## Calculated surface energy and mean nearest-neighbour distance for films with (010) faces

Calculated values only: surface energy and mean nearest-neighbour distance of 8 films with (010) faces, obtained with UPET 0.3.1 at the PET-MAD-S 1.6 level.

```
crystal	crystal structure	film	surface energy (J/m²)	mean nearest-neighbour distance (Å)
Mg3ZnIn2(010)	P-62m	9.9 Å	0.63	2.93
CuAg2Sn(010)	P2_1/m	4.6 Å	0.80	2.70
GaInAsP(010)	Cm	4.1 Å	0.54	2.39
TiAl2(010)	Pmmn	7.5 Å	1.65	2.74
Ga2Te3(010)	Cc	6.4 Å	0.28	2.57
BaCl2(010)	Pnma	4.7 Å	0.21	3.05
Al3GaP4(010)	Cm	3.9 Å	0.75	2.29
Ta2O5(010)	Cmmm	6.6 Å	0.79	1.92
```

- At 3.05 Å, the mean nearest-neighbour distance of BaCl2(010) is the largest in the set, while Ta2O5(010) sits at the bottom with 1.92 Å.
- No clear relation between mean nearest-neighbour distance and surface energy shows up in this table.
- The mean nearest-neighbour distance hardly separates CuAg2Sn(010) (2.70 Å) from TiAl2(010) (2.74 Å), yet the surface energy does: 0.80 J/m² against 1.65 J/m².